### Crystals that contain manganese: mean nearest-neighbour distance and maximum atomic spin moment

The table gives mean nearest-neighbour distance and maximum atomic spin moment for 11 crystals that contain manganese, calculated with optB88-vdW in SIESTA 5.4.2. The mean atomic mass is not a calculated result but follows from the formula.

```
crystal     structure  mean nearest-neighbour distance (Å)  max. spin moment of an atom (μB)  mean atomic mass (u)
Mn2AsBr          P3m1                               2.4781                             3.666                 66.18
Mn2FePd        P4/mmm                               2.5304                             3.298                 68.04
MnPbCl6          Pmma                               2.6078                             3.845                 59.35
Mn3SnC          P-4m2                               2.1364                             2.241                 59.11
Mn2FeCo        P4/mmm                               2.4457                             2.446                 56.16
MnCo2Ni        P4/mmm                               2.4783                             2.341                 57.87
MnBiS3           C2/m                               2.4431                             2.795                 72.02
Mn2CdHgS4        P3m1                               2.4723                             4.635                 68.89
MnCu3Se2S2       Cmm2                               2.2887                             2.408                 58.45
MnFe3            Cmmm                               2.4371                             2.285                 55.62
Mn2SbBr          P3m1                               2.6442                             3.415                 77.89
```

A higher mean atomic mass tends to go with a larger maximum atomic spin moment, though not without exceptions. An exception is MnBiS3. Its mean atomic mass, 72.02 u, is higher than that of MnPbCl6, 59.35 u, but its maximum atomic spin moment, 2.795 μB, is smaller than the 3.845 μB of MnPbCl6. Maximum atomic spin moment values of 2.241 μB for Mn3SnC and 2.446 μB for Mn2FeCo give another exception: the maximum atomic spin moment of Mn3SnC is smaller, although its mean atomic mass is higher (59.11 u against 56.16 u). The maximum atomic spin moment is largest for Mn2CdHgS4 and smallest for Mn3SnC. Mn2FePd and Mn2CdHgS4 match in mean atomic mass (68.04 u against 68.89 u) but not in maximum atomic spin moment (3.298 μB against 4.635 μB).